Computed work function and mean nearest-neighbour distance for single layers that contain bromine

Each row of the table is one of 7 single layers that contain bromine, and the columns give the work function and mean nearest-neighbour distance. These values were obtained by calculation with PBEsol in GPAW 26.7.0.

| crystal | work function (eV) | mean nearest-neighbour distance (Å) |
|---|---|---|
| YCBr | 4.570 | 2.1658 |
| Y2C2IBr | 4.489 | 2.2013 |
| La2C2IBr | 4.716 | 2.3142 |
| TiBr3 | 4.889 | 2.5539 |
| FeBr2 | 5.060 | 2.5779 |
| Zn3FeBr8 | 5.146 | 2.5927 |
| PdBr2 | 5.355 | 2.6083 |

Sort the rows by work function and the mean nearest-neighbour distance mostly climbs along with it, so a larger work function usually means a larger mean nearest-neighbour distance. The trend breaks for YCBr and Y2C2IBr: YCBr has a larger work function (4.570 eV, against 4.489 eV for Y2C2IBr), but the mean nearest-neighbour distance of YCBr is smaller, at 2.1658 Å against 2.2013 Å. For work function, the table runs from 4.489 eV for Y2C2IBr up to 5.355 eV for PdBr2.